# Calculated electron affinity, minimum direct gap and ionisation energy, sheets that contain sulfur

The table below lists the electron affinity, minimum direct gap and ionisation energy of 6 sheets that contain sulfur, all calculated with PBE+D3 in Quantum ESPRESSO 7.5. The crystal structures had been relaxed with PBE+D3(BJ) before these calculations.

```
crystal                          form  electron affinity (eV)  minimum direct gap (eV)  ionisation energy (eV)
Sb2S3                        2 layers                   5.120                    0.497                    5.61
Bi2Te2S                      2 layers                   4.535                    0.654                    5.12
SnSeS                        3 layers                   5.256                    1.006                    6.14
InS      turned 180°, S over a hollow                   4.748                    1.372                    6.08
SnS2                     single layer                   5.190                    1.835                    6.76
GaS                          2 layers                   3.967                    2.005                    5.95
```

The table showed a tendency for the ionisation energy to be higher in crystals whose electron affinity was larger. One case ran the other way: Sb2S3, with the larger electron affinity (5.120 eV against 4.748 eV for InS), had an ionisation energy of 5.61 eV, lower than the 6.08 eV of InS. SnSeS came out with the largest electron affinity (5.256 eV), while GaS had the smallest electron affinity (3.967 eV).